## The band gap and surface energy of films with (11-20) faces, as calculated

For 8 films with (11-20) faces, I calculated the band gap and surface energy with PBE in GPAW, and the results are in the table below.

```json
[
  {"crystal": "HgZnTe2(11-20)", "crystal structure": "P3m1", "film": "6.8 Å", "band gap (eV)": 1.5, "surface energy (J/m²)": 0.1},
  {"crystal": "AgBiAsI(11-20)", "crystal structure": "P3m1", "film": "8.5 Å", "band gap (eV)": 0.6, "surface energy (J/m²)": 0.2},
  {"crystal": "Zn3Te2Se(11-20)", "crystal structure": "P3m1", "film": "6.4 Å", "band gap (eV)": 1.8, "surface energy (J/m²)": 0.3},
  {"crystal": "CsLaNF(11-20)", "crystal structure": "R3m", "film": "7.7 Å", "band gap (eV)": 0.7, "surface energy (J/m²)": 0.5},
  {"crystal": "MgIn2N2(11-20)", "crystal structure": "R-3m", "film": "6.7 Å", "band gap (eV)": 0.0, "surface energy (J/m²)": 1.0},
  {"crystal": "LiPt(11-20)", "crystal structure": "WC type", "film": "5.5 Å", "band gap (eV)": 0.0, "surface energy (J/m²)": 1.4},
  {"crystal": "NbSiC2(11-20)", "crystal structure": "P6_3mc", "film": "4.8 Å", "band gap (eV)": 0.0, "surface energy (J/m²)": 1.6},
  {"crystal": "Rh(11-20)", "crystal structure": "hcp", "film": "6.8 Å", "band gap (eV)": 0.0, "surface energy (J/m²)": 2.3}
]
```

Broadly speaking, a crystal with a larger band gap has a lower surface energy, but the pattern is not strict. Compare Zn3Te2Se(11-20) with HgZnTe2(11-20). The band gap of Zn3Te2Se(11-20) is larger (1.8 eV against 1.5 eV), and still its surface energy of 0.3 J/m² is higher than that of HgZnTe2(11-20), which is 0.1 J/m².